### Minimum direct gap and formation energy computed for crystals that contain cadmium

For 9 crystals that contain cadmium, the minimum direct gap and formation energy were calculated with PBE in SIESTA 5.4.2 and are given in the table.

| crystal | minimum direct gap (eV) | formation energy (eV/atom) |
|---|---|---|
| CsNaCd8P6 (Pmmm) | 0.167 | -0.158 |
| Cd2Sb2O7 (Fd-3m) | 0.330 | -1.191 |
| In2Cd3SiO8 (Cm) | 0.711 | -1.483 |
| Mg2Cd2HgS5 (P3m1) | 0.884 | -0.981 |
| Mg2Cd3O5 (C2/m) | 1.350 | -1.722 |
| CdP2 (P4_32_12) | 1.685 | -0.143 |
| CdSiO3 (Pmn2_1) | 1.712 | -1.752 |
| HfCdO3 (R32) | 2.472 | -2.528 |
| Ca8ZnCdO10 (R-3m) | 2.583 | -2.797 |

Crystals with a higher formation energy tend to have a smaller minimum direct gap. CdP2 does not follow this tendency. Compared with Cd2Sb2O7, it has the higher formation energy (-0.143 eV/atom against -1.191 eV/atom), but the larger minimum direct gap (1.685 eV against 0.330 eV).

A formation energy of -0.143 eV/atom is calculated for CdP2, the highest value in the table. The lowest, -2.797 eV/atom, belongs to Ca8ZnCdO10. A mean formation energy of -1.912 eV/atom is found for the 6 crystals that contain oxygen, compared with -0.427 eV/atom for the rest.

The calculations do not indicate whether each crystal can be made, and some of those listed exist only on paper.